Crystals of space group Cmmm that contain carbon: minimum optical phonon frequency, lattice parameter a and formation energy

The table below covers 6 crystals of space group Cmmm that contain carbon. The minimum optical phonon frequency, lattice parameter a and formation energy in it were calculated with PET-OMAD-S, using UPET 0.3.1.

```
crystal  min. optical phonon at Γ (cm⁻¹)   a (Å)  formation energy (eV/atom)
Hf4C3N                               118  6.4803                      -1.308
Zr3VC4                               140  6.4202                      -0.760
TaV3C4                               -68  5.9464                      -0.540
Ta5WC6                               -66  4.4237                      -0.535
TaMo3C4                             -182  6.1598                      -0.106
TaRu3C4                             -209  5.8838                       0.489
```

Now compare formation energy with lattice parameter a: crystals with a higher formation energy mostly have a smaller lattice parameter a. Not every crystal fits, though. TaMo3C4 has a formation energy of -0.106 eV/atom against -0.540 eV/atom for TaV3C4, but its lattice parameter a, at 6.1598 Å, is larger than the 5.9464 Å of TaV3C4. Among these crystals, Hf4C3N has the largest lattice parameter a, 6.4803 Å, while Ta5WC6 has the smallest, 4.4237 Å. So how do we read the negative entries? They are imaginary frequencies written with a minus sign, and any imaginary frequency means the structure is unstable in this form.